# Formation energy, estimated Vickers hardness and density of crystals that contain germanium

SevenNet-0 calculations with SevenNet 0.13.0 were performed for 8 crystals that contain germanium, and the resulting formation energy, estimated Vickers hardness and density are given in the table. The mean atomic mass column is determined by the formula of each crystal, not by the calculations.

| crystal | structure | formation energy (eV/atom) | mean atomic mass (u) | estimated Vickers hardness (GPa) | density (g/cm³) |
|---|---|---|---|---|---|
| Ge3C5 | P-43m | 0.610 | 34.74 | 19 | 5.636 |
| Si3Ge3N8 | R3 | -0.543 | 29.59 | 17 | 4.629 |
| Ge3Sn3N8 | R-3m | 0.100 | 49.01 | 12 | 6.798 |
| Si5GeSn2 | Cmm2 | 0.090 | 56.31 | 4 | 3.914 |
| Si4Ge3Sn3 | Imm2 | 0.082 | 68.64 | 3 | 4.504 |
| Ge11C | Cm | 0.190 | 67.58 | 3 | 5.306 |
| Si3Ge5Sn2 | Imm2 | 0.027 | 68.48 | 3 | 4.617 |
| Ge11Sn | Cm | 0.015 | 76.47 | 2 | 5.120 |

A higher estimated Vickers hardness is generally accompanied by a lower mean atomic mass, although the trend is not strict. This tendency is not followed by Ge3C5 and Si3Ge3N8. Although the estimated Vickers hardness of Ge3C5 is higher (19 GPa against 17 GPa), its mean atomic mass of 34.74 u is higher than the 29.59 u of Si3Ge3N8. The mean estimated Vickers hardness is 5 GPa for the 5 members that contain tin and 13 GPa for the remainder of the set.